The values below are calculated with PBEsol in VASP 6.6.1 and cover the elastic constant C13, transverse speed of sound and formation energy of 12 crystals of space group I4/mmm that contain phosphorus. Only the mean atomic mass derives from the formula itself, not from the calculations.

```
crystal  C13 (GPa)  mean atomic mass (u)  transverse speed of sound (km/s)  formation energy (eV/atom)
Ca4P2O       31.86                 34.04                              4.18                       −1.73
CaRu2P2      58.70                 60.83                              3.76                       −0.97
BaBe2P2      41.66                 43.46                              3.52                       −0.76
LaNi2P2      96.68                 63.65                              3.47                       −1.08
CaRh2P2     108.25                 61.57                              3.46                       −1.04
Zr2TaP3      39.04                 76.05                              3.41                       −1.10
LiCu2P2      74.39                 39.20                              2.93                       −0.36
CaPd2P2     105.08                 62.97                              2.86                       −0.92
SrPd2P2      90.84                 72.48                              2.85                       −0.89
BaRh2P2      59.16                 81.02                              2.76                       −1.03
SrRh2P2      65.68                 71.08                              2.56                       −0.99
BaZn2P2      35.83                 66.01                              2.53                       −0.67
```

With 4.18 km/s, Ca4P2O tops the table in transverse speed of sound, and BaZn2P2 comes last with 2.53 km/s. The transverse speed of sound and the mean atomic mass run in opposite directions, with a higher transverse speed of sound generally going with a lower mean atomic mass. LaNi2P2 departs from this trend: its transverse speed of sound is higher than that of LiCu2P2 (3.47 km/s against 2.93 km/s), yet its mean atomic mass is higher (63.65 u against 39.20 u). The comparison of Zr2TaP3 with BaZn2P2 yields another exception. Here Zr2TaP3 shows the higher transverse speed of sound, 3.41 km/s against 2.53 km/s, and nonetheless its mean atomic mass is higher, 76.05 u against 66.01 u. For the 4 crystals that contain calcium, we find a mean transverse speed of sound of 3.56 km/s. The remaining crystals average 3.00 km/s.